**Results: defect formation energy and maximum shift of a host atom for carbon interstitials**

I used SevenNet with SevenNet-l3i5 to calculate the defect formation energy and maximum shift of a host atom of the 10 carbon interstitials in this table.

```
crystal	crystal structure	defect	defect formation energy (eV)	max. shift of a host atom (Å)
RuO2	P4_2/mnm	C interstitial, cell of 25 atoms	2.21	1.33
Si5SnC6	P3m1	C interstitial, cell of 37 atoms	3.05	0.61
FeNi	P4/mmm	C interstitial, −4.5% biaxial strain in the (001) plane, cell of 33 atoms	1.01	0.16
Si3Ge2C	P3m1	C interstitial, cell of 25 atoms	0.81	0.62
Mn	fcc	C interstitial, cell of 28 atoms	0.17	0.11
TaWMo2N4	P3m1	C interstitial, cell of 33 atoms	3.03	0.75
RuSi	CsCl type	C interstitial, cell of 33 atoms	2.75	0.35
Sb	R-3m	C interstitial, cell of 33 atoms	3.28	0.52
Re2C	P6_3/mmc	C interstitial, cell of 25 atoms	2.54	0.20
TiC	zinc blende	C interstitial, cell of 55 atoms	0.66	0.76
```

Set side by side, the defect formation energies and maximum shifts of a host atom of these crystals show no clear pattern. The C interstitial in RuO2 has the largest maximum shift of a host atom in the table, 1.33 Å, and the C interstitial in Mn has the smallest maximum shift of a host atom, 0.11 Å.

All defects here are neutral. Energies refer to atoms exchanged with the pure elements.